Computed minimum direct gap and mean nearest-neighbour distance for a set of crystals that contain sulfur

This table gives calculated minimum direct gap and mean nearest-neighbour distance for 8 crystals that contain sulfur. The method is r2SCAN, and the program is VASP.

\begin{tabular}{lrr}
\hline
crystal & minimum direct gap (eV) & mean nearest-neighbour distance (Å) \\
\hline
Li2S (antifluorite) & 5.1 & 2.461 \\
CsAgMoS4 (F-43m) & 2.1 & 2.545 \\
Zn3CdSeS3 (P3m1) & 2.0 & 2.363 \\
Ba4ZrHf3S12 (P-1) & 1.5 & 2.650 \\
MgSnS3 (Cm) & 1.4 & 2.496 \\
Zn3HgSe2S2 (Pmm2) & 1.1 & 2.406 \\
Hf2Pt2SeS7 (Cm) & 1.1 & 2.438 \\
MgPb2Se2S (P-3m1) & 1.0 & 2.882 \\
\hline
\end{tabular}

The mean nearest-neighbour distance ranges from 2.363 Å for Zn3CdSeS3 to 2.882 Å for MgPb2Se2S. No clear connection between the minimum direct gap and the mean nearest-neighbour distance appears among these crystals.